### Computed minimum optical phonon frequency and Young's modulus for crystals that contain nickel

For 9 crystals that contain nickel, the minimum optical phonon frequency and Young's modulus were computed with MACE-MPA-0 using MACE 0.3.16, and the results are given in the table.

```
crystal	min. optical phonon at Γ (cm⁻¹)	Young's modulus (GPa)
Fe6CoNi (P4/mmm)	144	228
AlNiCuRu (P4mm)	136	174
Ni5Pd3 (P2/m)	46	203
NiF2 (rutile)	26	90
Ni4Bi3Sb (P-6m2)	59	117
AlCoNi (half-Heusler)	191	53
Ni2SiGe (P2_1/c)	96	167
Ni3Pd2Pt3 (Pmmm)	84	193
Fe3Ni7Pt2 (Pmmm)	84	264
```

For the crystals listed, the minimum optical phonon frequency varies without any clear dependence on the Young's modulus.